The table below lists the distance to the site's neighbours and change in volume per atom of 9 point defects in crystals that contain lutetium, all calculated with PBEsol in VASP 6.6.1.

```
crystal     crystal structure                      defect  mean distance to neighbours (Å)  change in volume (%)
LaLuSi2O7                  C2                    16.7% Al                             1.76                 0.959
LuVS4                I4_1/amd  Ti-doped, cell of 36 atoms                             2.21                 0.830
Lu6ZnSnC2              P4/mmm  Si-doped, cell of 30 atoms                             2.56                 4.707
LaLuO3                   Pnma                    4.17% Cl                             2.67                 3.034
LuZnInNi                F-43m  Ga-doped, cell of 32 atoms                             2.82                 0.274
Lu2InPd2               P4/mbm                    12.5% Cu                             2.85                −0.584
Lu2AgIrBi2                R3m  Pt-doped, cell of 24 atoms                             2.86                −0.787
LuGa3              Cu3Au type                      25% Ta                             2.86                −3.743
CeLuMgGe2                Cmmm                    12.5% Si                             2.91                −0.452
```

Looking down the change in volume per atom column, the largest value belongs to Si-doped Lu6ZnSnC2 (4.707 %) and the smallest to LuGa3 with 25% Ta (−3.743 %). On the whole, the distance to the site's neighbours decreases as the change in volume per atom increases. A case that runs against it is Si-doped Lu6ZnSnC2, whose change in volume per atom of 4.707 % exceeds the 0.959 % of LaLuSi2O7 with 16.7% Al, while its distance to the site's neighbours of 2.56 Å is larger than the value for LaLuSi2O7 with 16.7% Al, 1.76 Å.